We calculated the maximum zone-centre phonon frequency without LO shift and volume per atom of 12 crystals that contain caesium. The method was PET-MAD-S 1.6. The calculations ran in UPET 0.3.1. The column with the mean atomic mass needs no calculation. The formula determines it.

```
crystal      structure  mean atomic mass (u)  max. phonon at Γ, no LO shift (cm⁻¹)  volume per atom (Å³)
CsLiCrO4         F-43m                    37                                914.38                 18.92
CsYCdN2          P-4m2                    72                                409.00                 24.94
CsNaGeCl6        F-43m                    49                                310.62                 29.96
CsKTeCl6         F-43m                    57                                287.17                 30.91
CsKCa2P2          Pmmm                    52                                283.44                 35.91
CsRbInCuCl6      F-43m                    61                                270.49                 26.23
CsRbPb2Cl6      P4/mmm                    85                                253.06                 36.30
Cs2BrF            R-3m                    91                                154.52                 36.07
CsGeI2F         P4/mmm                    96                                141.45                 33.21
CsRbInAgI6       F-43m                   120                                130.28                 41.28
CsF          rock salt                    76                                127.67                 27.24
CsSnI2Br          Pmmm                   117                                110.64                 43.81
```

CsSnI2Br has the largest volume per atom, with 43.81 Å³. CsLiCrO4 has the smallest, with 18.92 Å³. The mean atomic mass and the volume per atom tend to rise together. There may be exceptions. The tendency does not hold for CsF and CsKCa2P2. The mean atomic mass of CsF is 76 u, that of CsKCa2P2 is 52 u. The volume per atom of CsF is 27.24 Å³, that of CsKCa2P2 is 35.91 Å³, so it is smaller for CsF.